## Table of density of states near the Fermi level and maximum atomic spin moment for films that contain tantalum

The table lists the density of states near the Fermi level and maximum atomic spin moment of 9 films that contain tantalum. All values were calculated with r2SCAN in VASP 6.6.1. All structures had been relaxed with PBEsol first. That is a different method from the one used here.

| crystal | crystal structure | film | DOS within 0.2 eV of the Fermi level (states/eV per atom) | max. spin moment of an atom (μB) |
|---|---|---|---|---|
| Ta6Cr4C5(11-20) | – | 8 Å, Cr at the surface | 0.685 | 2.5 |
| Ta2VN3(10-10) | – | 8 Å, V at the surface | 0.360 | 1.7 |
| TaVN(100) | P4/nmm | 6.1 Å | 0.475 | 1.6 |
| TaCo3(0001) | – | 10 Å, Co at the surface | 0.468 | 1.3 |
| TaVN2(11-20) | P-6m2 | 5.7 Å | 0.357 | 1.2 |
| TiTa2(110) | – | 14 Å, Ti at the surface | 1.194 | 1.1 |
| Ta5Co9Ag6(0001) | – | 10 Å, Ag at the surface | 0.484 | 1.0 |
| Ta5Al6Co9(0001) | – | 10 Å, Al at the surface | 0.357 | 0.8 |
| Hf3TiTa2Si4(100) | – | 14 Å, Ti at the surface | 0.526 | 0.5 |

The maximum atomic spin moment and the density of states near the Fermi level show no clear relation in this table. The largest value of the maximum atomic spin moment is 2.5 μB, for Ta6Cr4C5(11-20). The smallest is 0.5 μB, for Hf3TiTa2Si4(100).